## Maximum zone-centre phonon frequency without LO shift and density in a set of crystals that contain titanium

This table collects MACE-MPA-0 results for the maximum zone-centre phonon frequency without LO shift and density of 18 crystals that contain titanium. I performed the calculations with MACE. Unlike the other columns, the mean atomic mass requires no calculation and is derived from the formula alone.

| crystal | structure | max. phonon at Γ, no LO shift (cm⁻¹) | mean atomic mass (u) | density (g/cm³) |
|---|---|---|---|---|
| TiSiO4 | Pmma | 1117 | 23.3 | 1.867 |
| Mg2HfTiO6 | P4mm | 854 | 37.1 | 4.363 |
| CaZrTiPbO6 | F-43m | 822 | 48.2 | 5.995 |
| HfTi3O8 | Immm | 766 | 37.5 | 5.570 |
| ZrTiPb2O6 | Imm2 | 759 | 64.9 | 7.652 |
| ScTi2AuO6 | I-42m | 758 | 43.4 | 6.466 |
| Ba3HfTi2O9 | Cmm2 | 745 | 55.3 | 6.595 |
| TiTa3VC5 | I4mm | 694 | 70.2 | 10.975 |
| HfTiCd2O6 | R3 | 680 | 54.7 | 6.901 |
| HfTiWC2 | R3m | 604 | 86.8 | 11.587 |
| CaTiRu2O6 | R32 | 596 | 38.6 | 5.799 |
| ZrTi2TaN4 | P4mm | 590 | 53.0 | 8.227 |
| Zr3Ti3C4 | P3m1 | 584 | 46.5 | 5.393 |
| TiSnN2 | R-3m | 470 | 48.6 | 6.248 |
| La2TiCuS6 | Fm-3m | 423 | 58.2 | 4.615 |
| TiVSi2 | P4/mmm | 380 | 38.7 | 4.287 |
| TiTaSi2 | Cmmm | 355 | 71.2 | 7.812 |
| TiVSn2S8 | C2/m | 311 | 49.4 | 3.752 |

Crystals with a higher mean atomic mass tend to have a higher density as well. An exception: La2TiCuS6 has a higher mean atomic mass than ScTi2AuO6 (58.2 u against 43.4 u), yet its density of 4.615 g/cm³ is lower than the 6.466 g/cm³ of ScTi2AuO6. The lower density of La2TiCuS6 compared with ScTi2AuO6 comes from its larger volume per atom, 20.9 Å³ against 11.1 Å³. Density equals the mean atomic mass over the volume per atom, so the extra room outweighs the heavier atoms of La2TiCuS6. The tendency fails as well for TiVSn2S8 against CaTiRu2O6: the mean atomic mass is higher for TiVSn2S8 (49.4 u vs. 38.6 u), but the density of TiVSn2S8 is lower (3.752 g/cm³ vs. 5.799 g/cm³). Density is the mean atomic mass divided by the volume per atom. Thus TiVSn2S8, with a volume per atom of 21.9 Å³ against 11.1 Å³ for CaTiRu2O6, ends up less dense although its atoms are heavier.